# Calculated Poisson's ratio, mean nearest-neighbour distance, formation energy and maximum zone-centre phonon frequency without LO shift of crystals of space group P2/m that contain niobium

The following table summarises Poisson's ratio, mean nearest-neighbour distance, formation energy and maximum zone-centre phonon frequency without LO shift for 10 crystals of space group P2/m that contain niobium. The values were computed in MACE at the MACE-MPA-0 level.

| crystal | Poisson's ratio | mean nearest-neighbour distance (Å) | formation energy (eV/atom) | max. phonon at Γ, no LO shift (cm⁻¹) |
|---|---|---|---|---|
| ZrNb3 | 0.426 | 2.84 | 0.0529 | 156.0 |
| TiNb3 | 0.442 | 2.83 | 0.0134 | 169.9 |
| Nb5W | 0.437 | 2.80 | -0.0129 | 200.4 |
| NbMo | 0.377 | 2.75 | -0.0589 | 236.9 |
| NbWMo2 | 0.337 | 2.75 | -0.0651 | 238.7 |
| NbMo3 | 0.347 | 2.75 | -0.0699 | 244.9 |
| Ti3Nb2Ru5 | 0.359 | 2.66 | -0.5376 | 296.9 |
| TiTaNb2C4 | 0.244 | 2.21 | -0.6826 | 717.8 |
| TiTa2NbN4 | 0.370 | 2.16 | -1.1668 | 544.4 |
| HfTiNb2N4 | 0.322 | 2.17 | -1.3904 | 547.7 |

On the whole, the Poisson's ratio is lower where the maximum zone-centre phonon frequency without LO shift is higher, although the tendency is not strict. The tendency does not hold for TiTa2NbN4 compared with NbWMo2. With maximum zone-centre phonon frequency without LO shift values of 544.4 cm⁻¹ and 238.7 cm⁻¹, their Poisson's ratios are 0.370 and 0.337, so the Poisson's ratio of TiTa2NbN4 is higher. The highest Poisson's ratio in the table is found for TiNb3 (0.442), the lowest for TiTaNb2C4 (0.244).